### Density and lattice parameter c of crystals of space group Pmn2_1 that contain nitrogen

Listed here are 6 crystals of space group Pmn2_1 that contain nitrogen together with their density and lattice parameter c. The values come from rev-vdW-DF2 calculations run in Quantum ESPRESSO 7.5. The mean atomic mass comes from the formula of each crystal rather than from the calculations.

```
crystal  density (g/cm³)  mean atomic mass (u)  c (Å)
NbNCl               4.16                 47.45  5.023
NbBrN               4.82                 62.27  4.940
Ge2NCl              4.54                 48.68  4.210
In2NCl              5.32                 69.77  5.017
Ge2IN               5.10                 71.54  5.146
Tl2NCl              7.88                114.55  6.113
```

Of all entries, Ge2NCl shows the smallest lattice parameter c, 4.210 Å, while Tl2NCl shows the largest, 6.113 Å. In most cases, a crystal whose mean atomic mass is higher also has a larger lattice parameter c. One exception is NbBrN. Its mean atomic mass of 62.27 u is higher than the 47.45 u of NbNCl, but its lattice parameter c, 4.940 Å, is smaller than that of NbNCl, 5.023 Å.